### Calculated band gaps of crystals of two elements

In this table you will find 8 crystals of two elements. I computed their band gaps with MS2, running GPAW. For the structures I relied on a prior relaxation with PBE+D3(BJ), a separate method from the one behind these numbers. I have included the mean atomic mass, but it was not calculated in the same sense as the other columns. It comes from the formula alone.

| crystal | structure | band gap (eV) | mean atomic mass (u) |
|---|---|---|---|
| IrTe2 | CdI2 type | 0.000 | 149.14 |
| GaSe | P-6m2 | 1.222 | 74.35 |
| SnS2 | CdI2 type | 1.594 | 60.94 |
| ZrS2 | CdI2 type | 0.924 | 51.78 |
| Sb2Se3 | Pnma | 0.896 | 96.09 |
| HfSe2 | CdI2 type | 0.395 | 112.14 |
| MoSe2 | P6_3/mmc | 0.832 | 84.63 |
| HfTe2 | CdI2 type | 0.000 | 144.56 |

As a rough rule, the higher the mean atomic mass, the smaller the band gap, with some exceptions. Not every pair fits. For GaSe and ZrS2 the mean atomic mass is 74.35 u and 51.78 u, the band gap 1.222 eV and 0.924 eV, so GaSe has the larger band gap in spite of its higher mean atomic mass.